Below are 9 crystals that contain lutetium with their shear modulus, elastic constant C44 and elastic constant C12, each calculated with PET-OMat-S using UPET.

| crystal | shear modulus (GPa) | C44 (GPa) | C12 (GPa) |
|---|---|---|---|
| Lu3TlC (Pm-3m) | 77 | 70.4 | 26.6 |
| CsLu2AsC (P4mm) | 15 | 5.9 | 41.1 |
| LuYMgAl (F-43m) | 34 | 59.9 | 44.5 |
| Lu3Mn3Ga2Si (P-6) | 46 | 72.7 | 44.9 |
| LuFe4P12 (Im-3) | 116 | 113.5 | 70.9 |
| LuCu5 (P6/mmm) | 45 | 40.7 | 82.7 |
| Lu2MgC2 (P-3m1) | 46 | 104.3 | 87.2 |
| LaLuO3 (P-6m2) | 32 | 19.2 | 92.9 |
| LuFeCoO4 (R3m) | 57 | 60.1 | 121.9 |

At 116 GPa, the shear modulus of LuFe4P12 is the highest in the table. The lowest shear modulus belongs to CsLu2AsC, with 15 GPa. As a rule, the shear modulus is higher where the elastic constant C44 is higher, with some exceptions. Lu2MgC2 runs against this trend. Its elastic constant C44 is higher than that of Lu3TlC (104.3 GPa against 70.4 GPa), yet its shear modulus is lower (46 GPa against 77 GPa).